### Results: density, volume per atom and formation energy of crystals that contain nitrogen

The values of density, volume per atom and formation energy shown here for 13 crystals that contain nitrogen come from PET-OMAD-S+D3(BJ) calculations carried out in UPET.

| crystal | structure | density (g/cm³) | volume per atom (Å³) | formation energy (eV/atom) |
|---|---|---|---|---|
| Mg5ZnAl4N8 | P1 | 3.6 | 10.53 | -1.04 |
| InB3P2N2 | Pmm2 | 3.7 | 13.35 | 0.21 |
| Si3Ge3N8 | P-6 | 4.4 | 11.23 | -0.79 |
| Hf2GeN4 | P2_1/m | 8.1 | 14.20 | -1.12 |
| Sn3N4 | P6_3/m | 6.0 | 16.30 | 0.13 |
| AlB3P2N2 | Pmm2 | 2.5 | 12.38 | -0.20 |
| Zn4SiGeSn2N8 | P1 | 6.3 | 11.81 | -0.41 |
| Sc6InN7 | R-3m | 5.2 | 11.06 | -1.90 |
| Hf3Ge3N8 | R-3m | 9.0 | 11.41 | -0.93 |
| GaB3P2N2 | Pmm2 | 3.2 | 12.66 | -0.07 |
| Si5SnN8 | Pm | 4.0 | 11.13 | -1.01 |
| GaInN2 | Pmc2_1 | 6.7 | 13.08 | -0.35 |
| Si3N4 | I-43d | 3.5 | 9.48 | -1.27 |

- Of all the entries, InB3P2N2 comes out with the highest formation energy (0.21 eV/atom) and Sc6InN7 with the lowest formation energy (-1.90 eV/atom).
- The formation energy and the volume per atom go roughly together in this table, in that a higher formation energy usually comes with a larger volume per atom.
- This does not hold for Zn4SiGeSn2N8 and Hf2GeN4. The formation energy of Zn4SiGeSn2N8 is higher (-0.41 eV/atom against -1.12 eV/atom), but its volume per atom of 11.81 Å³ is smaller than the 14.20 Å³ of Hf2GeN4.
- Of the crystals in the table, 3 contain boron. Their mean formation energy is -0.02 eV/atom, while that of the others is -0.87 eV/atom.
- In AlB3P2N2 -0.20 eV/atom, GaB3P2N2 -0.07 eV/atom, InB3P2N2 0.21 eV/atom, where only one element moves down its group of the periodic table, the formation energy goes up each time.